Calculated Fermi velocity and density of states near the Fermi level of crystals of space group R-3m

We calculated the Fermi velocity and density of states near the Fermi level of 10 crystals of space group R-3m with PW91 in GPAW 26.7.0 and give the results in the table. Before these calculations, the structures had been relaxed with PBE. The mean atomic mass is read off the formula, so it does not depend on the calculations.

```
crystal  mean Fermi velocity (×10⁵ m/s)  DOS within 0.2 eV of the Fermi level (states/eV per atom)  mean atomic mass (u)
MgSnN2                            2.463                                                       0.20                  42.8
Cd2SbCl                           6.745                                                       0.28                  95.5
LiNiO2                            1.580                                                       0.61                  24.4
Cd2PCl                            4.889                                                       0.18                  72.8
In2CO                             4.831                                                       0.20                  64.4
ReMo                              6.333                                                       0.92                 141.1
Cd2AsCl                           5.604                                                       0.21                  83.8
Cd2BiCl                           6.835                                                       0.33                 117.3
NbMoN2                            5.287                                                       0.69                  54.2
ScAlBi2                           5.009                                                       0.56                 122.5
```

As a tendency, the crystals with the higher Fermi velocities are also those with the higher mean atomic masses, with some exceptions. This does not hold for Cd2SbCl against ScAlBi2. With 6.745 ×10⁵ m/s its Fermi velocity is higher than the 5.009 ×10⁵ m/s of ScAlBi2, but its mean atomic mass is lower: 95.5 u compared with 122.5 u. Cd2BiCl and ReMo also go against the trend. Cd2BiCl has the higher Fermi velocity (6.835 ×10⁵ m/s against 6.333 ×10⁵ m/s), yet its mean atomic mass is lower (117.3 u against 141.1 u).